## Computed minimum direct gaps of selected crystals that contain nitrogen

For 13 crystals that contain nitrogen, the minimum direct gaps given here were calculated with G0W0@PBEsol, using VASP. Structural relaxation had been done earlier, with PBEsol. The column for mean atomic mass needs no calculation, since it follows from the chemical formula.

| crystal | structure | mean atomic mass (u) | minimum direct gap (eV) |
|---|---|---|---|
| AlB3N4 | P-43m | 14 | 5.14 |
| AlGaB2N4 | Amm2 | 22 | 4.55 |
| GaBN2 | R3m | 27 | 4.82 |
| ScAlGa2N4 | P-4m2 | 33 | 3.72 |
| ScAlGa2N4 | P-42m | 33 | 4.03 |
| Sc2GaN3 | I4/mmm | 34 | 1.56 |
| ScGaN2 | P-4m2 | 36 | 3.76 |
| ScGaN2 | P-3m1 | 36 | 1.95 |
| Ga3AlN4 | P-43m | 37 | 3.68 |
| YGaN2 | P-4m2 | 47 | 2.64 |
| Sr2BBrN2 | R-3m | 49 | 4.47 |
| Y3GaN4 | P-43m | 49 | 1.16 |
| ScIn3N4 | Pm-3m | 56 | 1.31 |

Among these crystals, AlB3N4 has the largest minimum direct gap, at 5.14 eV, and Y3GaN4 the smallest, at 1.16 eV. As a rule, though with some exceptions, the crystals with the larger minimum direct gaps have the lower mean atomic masses. For Sr2BBrN2 (minimum direct gap 4.47 eV, mean atomic mass 49 u) and Sc2GaN3 (minimum direct gap 1.56 eV, mean atomic mass 34 u), the tendency fails: the larger minimum direct gap belongs to Sr2BBrN2, yet its mean atomic mass is higher. Although their minimum direct gaps are close (4.55 eV for AlGaB2N4, 4.47 eV for Sr2BBrN2), the mean atomic masses of AlGaB2N4 and Sr2BBrN2 differ clearly: 22 u against 49 u. For the 4 crystals in the table that contain boron, the mean minimum direct gap comes to 4.75 eV. The remaining crystals have a mean of 2.65 eV.